Computed density and volume per atom across crystals of space group P4/mmm

This table collects 10 crystals of space group P4/mmm. Their density and volume per atom were calculated with CP2K at the rev-vdW-DF2 level. No calculation was needed for the mean atomic mass, because it is set by the formula of each crystal.

```
crystal,mean atomic mass (u),density (g/cm³),volume per atom (Å³)
MgO,20,2.07,16.131
ScAlN2,25,4.11,10.095
Sr2TeS,84,4.25,32.726
NaInO,51,4.94,17.240
RbZn4As3,71,5.18,22.890
ScGaN2,36,5.52,10.730
ScInN2,47,6.35,12.280
NaBi,116,6.58,29.264
SnPbTe2,145,6.93,34.807
ScHfCu2,88,8.61,16.896
```

Among the crystals in the table, SnPbTe2 has the largest volume per atom at 34.807 Å³, and ScAlN2 has the smallest at 10.095 Å³. Looking at volume per atom and mean atomic mass side by side, most crystals with a larger volume per atom also show a higher mean atomic mass.

An example that goes the other way: the volume per atom of MgO (16.131 Å³) is larger than that of ScGaN2 (10.730 Å³), and still MgO has a lower mean atomic mass, 20 u compared with 36 u. The mean volume per atom is 11.035 Å³ for the 3 crystals that contain nitrogen and 24.279 Å³ for all the others. Take ScAlN2 10.095 Å³, ScGaN2 10.730 Å³, ScInN2 12.280 Å³: a single element moves down its group from one entry to the next, and the volume per atom goes up every time.